Using VASP at the PBEsol level, we computed the volume per atom and density of 9 crystals of space group Imma that contain selenium. The table collects these results. The mean atomic mass is included for comparison. It is taken from the formula and does not depend on the calculations.

<table>
<tr><th>crystal</th><th>volume per atom (Å³)</th><th>mean atomic mass (u)</th><th>density (g/cm³)</th></tr>
<tr><td>BaZrPb2Se7</td><td>30.358</td><td>108.7</td><td>5.9</td></tr>
<tr><td>Pb2SeS</td><td>27.074</td><td>131.4</td><td>8.1</td></tr>
<tr><td>TeSe</td><td>26.597</td><td>103.3</td><td>6.4</td></tr>
<tr><td>HfSnSe4</td><td>25.707</td><td>102.2</td><td>6.6</td></tr>
<tr><td>VSbSe4</td><td>24.342</td><td>81.4</td><td>5.6</td></tr>
<tr><td>YAlSe3</td><td>22.939</td><td>70.6</td><td>5.1</td></tr>
<tr><td>WSe3</td><td>22.475</td><td>105.2</td><td>7.8</td></tr>
<tr><td>Mg3ZnTeSe3</td><td>21.321</td><td>62.9</td><td>4.9</td></tr>
<tr><td>TiSeS</td><td>19.789</td><td>53.0</td><td>4.4</td></tr>
</table>

Crystals with a higher density mostly have a higher mean atomic mass as well, although this is a tendency rather than a strict rule. The tendency does not hold for HfSnSe4 and BaZrPb2Se7. The density of HfSnSe4 is higher, 6.6 g/cm³ against 5.9 g/cm³, but its mean atomic mass, 102.2 u, is lower than that of BaZrPb2Se7, 108.7 u. BaZrPb2Se7 ends up less dense than HfSnSe4 even with the heavier atoms. The volume per atom settles it: 30.358 Å³ for BaZrPb2Se7 against 25.707 Å³ for HfSnSe4. Since density is just mean atomic mass divided by volume per atom, that difference in volume is the whole reason. No crystal in the table exceeds Pb2SeS in density (8.1 g/cm³), and none falls below TiSeS (4.4 g/cm³).